For 11 crystals that contain cadmium we calculated Poisson's ratio and Young's modulus with PET-OMAD-S, using UPET 0.3.1, and collected the results in the table.

| crystal | structure | Poisson's ratio | Young's modulus (GPa) |
|---|---|---|---|
| Mg3CdTe4 | P-43m | 0.380 | 27.9 |
| Li2Cd5 | P4/mbm | 0.373 | 33.0 |
| Mg6Cd2SeS7 | Cm | 0.371 | 42.5 |
| Cd2TeSe | I-42d | 0.365 | 36.6 |
| Cd4TeSe3 | Cm | 0.364 | 38.7 |
| Mg2Cd4Te3Se3 | P3m1 | 0.362 | 35.3 |
| GaCd2AgSe4 | I-42m | 0.354 | 46.7 |
| Zn3CdSe3S | R3m | 0.325 | 65.4 |
| Ti2CdPb | Pmmm | 0.316 | 105.2 |
| Cd8TeSe7 | C2/m | 0.301 | 75.0 |
| CdSiAsP | I2_12_12_1 | 0.299 | 87.2 |

- Crystals with a higher Poisson's ratio mostly have a lower Young's modulus.
- An exception appears with Mg6Cd2SeS7 (Poisson's ratio 0.371, Young's modulus 42.5 GPa) and Mg2Cd4Te3Se3 (Poisson's ratio 0.362, Young's modulus 35.3 GPa): the crystal with the higher Poisson's ratio, Mg6Cd2SeS7, has the higher Young's modulus.
- A mean Poisson's ratio of 0.371 holds for the 3 crystals that contain magnesium, compared with 0.337 for the others.
- No crystal here exceeds the Poisson's ratio of Mg3CdTe4, which is 0.380, and none falls below that of CdSiAsP, which is 0.299.